### Films that contain nitrogen compared by surface energy, electron affinity and minimum direct gap

What follows is a table of 6 films that contain nitrogen. For each, the surface energy, electron affinity and minimum direct gap come from calculations with PBE+D3(BJ), carried out in SIESTA 5.4.2.

| crystal | crystal structure | film | surface energy (J/m²) | electron affinity (eV) | minimum direct gap (eV) |
|---|---|---|---|---|---|
| LuCuIN(11-20) | P3m1 | 3.7 Å | 0.892 | 2.1 | 1.9 |
| MgSnN2(11-20) | R3m | 6.8 Å | 1.628 | 4.6 | 0.4 |
| Sn3N4(0001) | P6_3/m | 3.4 Å | 0.992 | 4.8 | 1.3 |
| Si3N4(0001) | P6_3/m | 4.4 Å | 3.283 | 4.7 | 1.2 |
| CaGeN2(110) | I-42d | 3.8 Å | 1.628 | 2.6 | 1.5 |
| Al2PN(11-20) | R3m | 3.5 Å | 0.821 | 3.1 | 2.7 |

The surface energy and the minimum direct gap are broadly linked in an inverse way, in that crystals with a higher surface energy mostly show a smaller minimum direct gap. Compare Si3N4(0001) and MgSnN2(11-20): the surface energy is higher for Si3N4(0001) (3.283 J/m², against 1.628 J/m²), while the minimum direct gap is larger (1.2 eV, against 0.4 eV). No crystal here exceeds Al2PN(11-20) in minimum direct gap, which reaches 2.7 eV, and none falls below MgSnN2(11-20), at 0.4 eV.